This table gives calculated density, effective electron mass and volume per atom for 10 crystals that contain titanium. The calculations used r2SCAN+D3(BJ) and were run in the unnamed plane-wave code. Unlike the other columns, the mean atomic mass is derived from the formula rather than from the calculations.

```
crystal,structure,density (g/cm³),mean atomic mass (u),electron mass (mₑ),volume per atom (Å³)
ZrHf2TiO8,I-4,7.951,52.0,3.0,10.9
ZrHf2TiO8,R3m,8.327,52.0,2.7,10.4
MgTiO3,R3c,3.960,24.0,1.9,10.1
Ca2TiSiO6,Fm-3m,4.151,25.2,1.1,10.1
TiSiO4,Cmmm,4.294,23.3,0.9,9.0
TiSn3SeS7,Cm,4.313,58.9,0.8,22.7
ZrHf4Ti3S16,P-3m1,4.764,60.9,0.8,21.2
Zr3Hf4TiS16,P-3m1,4.845,64.5,0.7,22.1
SrMgTi2O6,Fm-3m,4.425,30.4,0.6,11.4
LaTi2AuO6,P4/mmm,7.512,52.8,0.5,11.7
```

Across the table, the volume per atom is usually larger where the mean atomic mass is higher. The tendency does not hold for ZrHf2TiO8 (R3m) and SrMgTi2O6: ZrHf2TiO8 (R3m) has the higher mean atomic mass of the two, 52.0 u against 30.4 u, but its volume per atom, 10.4 Å³, is smaller than that of SrMgTi2O6, 11.4 Å³. Separating the 3 crystals that contain sulfur from the rest gives mean volume per atom values of 22.0 Å³ and 10.5 Å³ respectively. Values of the volume per atom extend from 22.7 Å³ in the case of TiSn3SeS7 to 9.0 Å³ in the case of TiSiO4.